**Overview of substitution energy, change in volume per atom and distance to the site's neighbours for antimony-doped crystals**

Below are 11 antimony-doped crystals with their substitution energy, change in volume per atom and distance to the site's neighbours, as calculated in UPET with PET-OMat-S+D3(BJ).

| crystal | crystal structure | defect | substitution energy (eV) | change in volume (%) | mean distance to neighbours (Å) |
|---|---|---|---|---|---|
| Ga2In2TeSe3 | P3m1 | Sb-doped, cell of 32 atoms | 1.078 | −0.9 | 2.826 |
| CdTe | P3_121 | Sb-doped, cell of 24 atoms | 1.166 | −0.2 | 2.757 |
| ZnTe | zinc blende | Sb-doped, cell of 32 atoms | 1.288 | 0.1 | 2.557 |
| TiSnSeS3 | P3m1 | Sb-doped, cell of 24 atoms | 1.782 | 0.3 | 2.840 |
| ZrHf2Se4S2 | P3m1 | Sb-doped, cell of 36 atoms | 2.506 | 0.3 | 2.889 |
| ZrHfS4 | P-3m1 | Sb-doped, cell of 24 atoms | 3.282 | 1.1 | 2.915 |
| Mo2Se3S | P3m1 | Sb-doped, cell of 24 atoms | 1.543 | 1.1 | 2.748 |
| La2SeO2 | P-3m1 | Sb-doped, cell of 30 atoms | 3.456 | 1.7 | 3.198 |
| ZrTiO4 | I-4m2 | Sb-doped, cell of 30 atoms | 5.436 | 2.0 | 2.027 |
| WMoSe2S2 | P3m1 | Sb-doped, cell of 24 atoms | 2.081 | 2.3 | 2.726 |
| WMoTe2S2 | Cm | Sb-doped, cell of 36 atoms | 3.852 | 2.4 | 2.815 |

There is a rough trend that the change in volume per atom is larger where the substitution energy is higher. Sb-doped ZrHf2Se4S2 and Sb-doped Mo2Se3S do not follow this. The substitution energy of Sb-doped ZrHf2Se4S2 is higher (2.506 eV versus 1.543 eV), but its change in volume per atom of 0.3 % is smaller than the 1.1 % of Sb-doped Mo2Se3S. Sb-doped ZrHfS4 and Sb-doped WMoSe2S2 are a further case. With a substitution energy of 3.282 eV against 2.081 eV, Sb-doped ZrHfS4 has the higher substitution energy, and still its change in volume per atom is smaller: 1.1 % for Sb-doped ZrHfS4, 2.3 % for Sb-doped WMoSe2S2. If we split the table, the 3 crystals that contain molybdenum average 1.9 % in change in volume per atom, and the remaining ones 0.6 %. Defects are treated as neutral throughout, and their energies are for atoms exchanged with the pure elements.